The values in the table were not taken from experiment but calculated with r2SCAN in the unnamed code: they gave the density of states near the Fermi level, volume per atom, Drude plasma energy and electron–phonon coupling constant of 15 crystals that contain copper.

| crystal | structure | DOS within 0.2 eV of the Fermi level (states/eV per atom) | volume per atom (Å³) | Drude plasma energy (eV) | electron–phonon coupling λ |
|---|---|---|---|---|---|
| CuAg3 | I4/mmm | 0.27 | 15.9 | 9.04 | 0.17 |
| Al2Cu | P2_1/m | 0.27 | 14.2 | 7.67 | 0.31 |
| AlCu5 | P-62m | 0.28 | 11.8 | 8.02 | 0.20 |
| Al3NiCuPt | P4mm | 0.28 | 13.0 | 6.33 | 0.49 |
| Cu3Ag | Cmmm | 0.29 | 13.0 | 8.82 | 0.16 |
| CuAgSn | R-3m | 0.30 | 19.3 | 6.41 | 0.37 |
| Cu2Pt | cubic Laves | 0.32 | 12.6 | 6.46 | 0.21 |
| Al2CuRh | Heusler | 0.33 | 13.2 | 7.48 | 0.51 |
| AlCuAg | half-Heusler | 0.37 | 16.8 | 9.32 | 0.52 |
| BaGa3Cu | I4mm | 0.39 | 21.3 | 5.52 | 0.62 |
| Cu4PdSn | F-43m | 0.47 | 13.6 | 6.08 | 0.61 |
| TaAlCu | Imma | 0.48 | 14.3 | 3.74 | 0.26 |
| Cu3Rh | Cmmm | 0.68 | 12.2 | 6.02 | 0.29 |
| V3Cu2 | I4/mmm | 0.70 | 12.5 | 3.92 | 0.51 |
| CuPd2 | I4/mmm | 1.08 | 13.8 | 6.32 | 0.19 |

Crystals with a higher density of states near the Fermi level mostly had a lower Drude plasma energy, though the tendency was not strict. For AlCuAg compared with Al3NiCuPt, the tendency was reversed. The density of states near the Fermi level was 0.37 states/eV per atom against 0.28 states/eV per atom, while the Drude plasma energy was 9.32 eV against 6.33 eV, so AlCuAg had the higher density of states near the Fermi level and still the higher Drude plasma energy.